Take 8 films with (010) faces that contain sulfur. Their work function, surface energy and band gap, as listed below, were obtained from PBE calculations in GPAW 26.7.0.

| crystal | crystal structure | film | work function (eV) | surface energy (J/m²) | band gap (eV) |
|---|---|---|---|---|---|
| As2Te2S(010) | C2/m | 5.8 Å | 4.6 | 0.197 | 0.000 |
| AgBiS(010) | Pnma | 8.8 Å | 4.5 | 0.282 | 0.000 |
| HfTiS4(010) | Pc | 6.0 Å | 5.6 | 0.294 | 0.000 |
| CuAgS2(010) | P2_1/c | 4.8 Å | 5.8 | 0.471 | 0.000 |
| Pb6SeS5(010) | C2/m | 6.4 Å | 4.3 | 0.556 | 0.000 |
| InS(010) | Pnnm | 5.3 Å | 4.7 | 0.638 | 0.000 |
| Pt2TeSe2S(010) | Cm | 5.7 Å | 5.1 | 0.762 | 0.000 |
| Nb2CS(010) | Imm2 | 4.8 Å | 4.4 | 2.284 | 0.000 |

The surface energy and the work function do not track each other here. Knowing one tells you little about the other.